The table lists the mean nearest-neighbour distance, density of states near the Fermi level and density of 10 crystals that contain barium, which we calculate with PBEsol in SIESTA 5.4.2. The mean atomic mass does not come from the calculations: it follows from the formula.

| crystal | structure | mean nearest-neighbour distance (Å) | DOS within 0.2 eV of the Fermi level (states/eV per atom) | density (g/cm³) | mean atomic mass (u) |
|---|---|---|---|---|---|
| BaMgSi3 | I-4m2 | 2.79 | 0.3 | 3.73 | 49.2 |
| Ba2GePbO6 | P4/mmm | 2.17 | 0.4 | 7.62 | 65.0 |
| BaPb | Cmcm | 3.37 | 0.4 | 7.17 | 172.3 |
| BaSn | Cmcm | 3.28 | 0.4 | 5.55 | 128.0 |
| BaMgSi | P4/nmm | 3.02 | 0.1 | 3.81 | 63.2 |
| BaSi | Cmcm | 2.92 | 0.3 | 4.53 | 82.7 |
| Ba2TiNbO6 | Fm-3m | 2.18 | 0.2 | 6.47 | 51.1 |
| BaLu2Ta | P-6m2 | 3.12 | 1.2 | 10.23 | 167.1 |
| BaNi2As2 | I4/mmm | 2.56 | 0.8 | 6.91 | 80.9 |
| BaBiO3 | R-3 | 2.28 | 0.1 | 7.84 | 78.9 |

The mean nearest-neighbour distance tends to rise with the mean atomic mass: where the mean atomic mass is higher, the mean nearest-neighbour distance is mostly larger too. The tendency does not hold for Ba2GePbO6 and BaMgSi3. Although Ba2GePbO6 has the higher mean atomic mass of the two, 65.0 u against 49.2 u, its mean nearest-neighbour distance of 2.17 Å is smaller than the 2.79 Å of BaMgSi3. Ba2GePbO6 gives the smallest mean nearest-neighbour distance we find in this table, 2.17 Å, while BaPb gives the largest mean nearest-neighbour distance, 3.37 Å.